The density and lattice parameter a of 8 crystals of space group P-62c appear in the table that follows. They come from calculations with r2SCAN, carried out in VASP.

| crystal | density (g/cm³) | a (Å) |
|---|---|---|
| W3PN2 | 14.3 | 5.2145 |
| W3P2N | 13.2 | 5.4246 |
| V2WN3 | 9.9 | 4.8281 |
| V2WC3 | 9.2 | 4.9578 |
| Mo3As2P | 8.3 | 5.7433 |
| V2WP3 | 7.6 | 5.4923 |
| Ca3Ag3AsP2 | 5.2 | 7.0994 |
| BaAlBO3F2 | 4.5 | 4.8882 |

The lattice parameter a is largest for Ca3Ag3AsP2 (7.0994 Å) and smallest for V2WN3 (4.8281 Å). The lattice parameter a does not follow the density in any obvious way here. Taking the 5 crystals that contain phosphorus on their own, we find a mean lattice parameter a of 5.7948 Å. For the remainder the mean is 4.8914 Å.